# Point defects in crystals that contain gold and their calculated density of states near the Fermi level, distance to the site's neighbours and change in volume per atom

Listed here are 13 point defects in crystals that contain gold together with their density of states near the Fermi level, distance to the site's neighbours and change in volume per atom, which were computed with HSE06 using the unnamed code.

```
crystal	crystal structure	defect	DOS within 0.4 eV of the Fermi level (states/eV per atom)	mean distance to neighbours (Å)	change in volume (%)
Ti3Au	Pm-3n	Pd-doped, cell of 64 atoms	0.65	2.8194	-0.2
TiAu	P4/nmm	Cu-doped, cell of 32 atoms	0.39	2.9463	-0.8
In2Au	antifluorite	Ag-doped, cell of 24 atoms	0.30	2.8868	-0.6
NbAu2	P6/mmm	Mo-doped, cell of 27 atoms	0.30	2.9596	-0.3
V2AuPdS4	P-3m1	Mn-doped, cell of 32 atoms	0.30	2.2808	-0.6
AuSn	NiAs type	6.25% Ag	0.29	2.8716	0.0
CaAu2Ge2	I4/mmm	Al-doped, cell of 25 atoms	0.28	2.5277	-0.1
Au	fcc	Y-doped, cell of 27 atoms	0.28	2.9505	1.8
CuAu	P4/mmm	Zn-doped, cell of 32 atoms	0.24	2.7787	0.4
Au5Sn	R32	Ca-doped, cell of 24 atoms	0.24	3.0067	0.9
AgAu3	I4/mmm	Li-doped, cell of 32 atoms	0.24	2.8833	-0.6
Ag3Au	I4/mmm	In-doped, cell of 32 atoms	0.23	2.9525	0.8
Zn5Au	P-62m	3.33% Al	0.20	2.7882	1.1
```

The density of states near the Fermi level ranges from 0.20 states/eV per atom for Zn5Au with 3.33% Al up to 0.65 states/eV per atom for Pd-doped Ti3Au. In general, a higher density of states near the Fermi level goes along with a smaller change in volume per atom in this set. AuSn with 6.25% Ag and Li-doped AgAu3 go against this: AuSn with 6.25% Ag has the higher density of states near the Fermi level of the two (0.29 states/eV per atom against 0.24 states/eV per atom), yet its change in volume per atom is larger (0.0 % against −0.6 %).